The maximum gap near the Fermi level and outward shift of the neighbours of 8 point defects in crystals that contain tellurium were obtained from PBE calculations run in the unnamed code, and the results are tabulated here.

```
crystal          crystal structure                                                                                defect  max. gap near the Fermi level (eV)  mean outward shift of neighbours (Å)
Li4Nb3Mn3Te2O16                 Cm                                     Mn-on-Li antisite (site 4 of 4), cell of 28 atoms                               0.493                                −0.007
Al3Ga2InTe6                      –                                            Al-on-Ga antisite, sheet, cell of 36 atoms                               1.762                                 0.014
TeSe                            C2                                            Te vacancy (site 2 of 2), cell of 35 atoms                               0.472                                 0.096
Bi2Sb2Te5Se                     Cm                                            Sb vacancy (site 2 of 2), cell of 29 atoms                               0.441                                 0.099
Zn3Be2Te3Se2                   R3m                                    Te-on-Se antisite (next to 4 Be), cell of 30 atoms                               0.921                                 0.132
Pb4TeSeS2                      R3m                                      Te-on-S antisite (site 2 of 2), cell of 32 atoms                               0.488                                 0.142
AgInTe2                      I-42d                                                   Te-on-In antisite, cell of 32 atoms                               0.287                                 0.183
Cu3TeS3Cl                       Cm  S vacancy (site 2 of 2), +0.5% biaxial strain in the (11-20) plane, cell of 31 atoms                               0.747                                 0.379
```

No crystal in the table had a maximum gap near the Fermi level above that of the Al-on-Ga antisite in Al3Ga2InTe6, which was 1.762 eV, or below that of the Te-on-In antisite in AgInTe2, which was 0.287 eV. Within this table, no clear connection was found between the outward shift of the neighbours of a crystal and its maximum gap near the Fermi level.